Maximum atomic spin moment and work function of films with (001) faces

The table lists maximum atomic spin moment and work function for 15 films with (001) faces. All values are calculated with r2SCAN in VASP. Geometries come from a relaxation with PBEsol.

```
crystal,crystal structure,film,max. spin moment of an atom (μB),work function (eV)
Ti2CrN3(001),Immm,8.8 Å,2.51,3.25
Co2NiCu2(001),Immm,18.6 Å,2.05,4.16
Co4Ni(001),Immm,18.3 Å,1.98,4.41
Ti3Au4Hg2(001),–,"13 Å, Hg at the surface",0.61,4.47
CoPd(001),C2/m,13.1 Å,2.16,4.49
CoNi4(001),C2/m,15.7 Å,1.90,4.55
AlCo(001),P2_13,6.8 Å,1.39,4.58
NiPd(001),C2/m,13.0 Å,0.96,4.69
MnAu2(001),I4/mmm,13.0 Å,4.20,4.69
Ni5Pd(001),P2/m,6.1 Å,0.88,4.82
Fe2CoNi(001),Cmcm,4.0 Å,3.09,4.83
NiPd3(001),C2/c,8.8 Å,1.19,4.99
Fe2Co(001),Fmmm,11.9 Å,2.85,5.01
VO2(001),rutile,5.6 Å,1.14,5.12
Cr5S4O6(001),–,"7 Å, S at the surface",2.78,5.75
```

- Between maximum atomic spin moment and work function there is no clear trend in these data.
- Maximum atomic spin moment is largest for MnAu2(001) (4.20 μB) and smallest for Ti3Au4Hg2(001) (0.61 μB).
- The 4 crystals that contain palladium have a mean maximum atomic spin moment of 1.30 μB, the others 2.23 μB.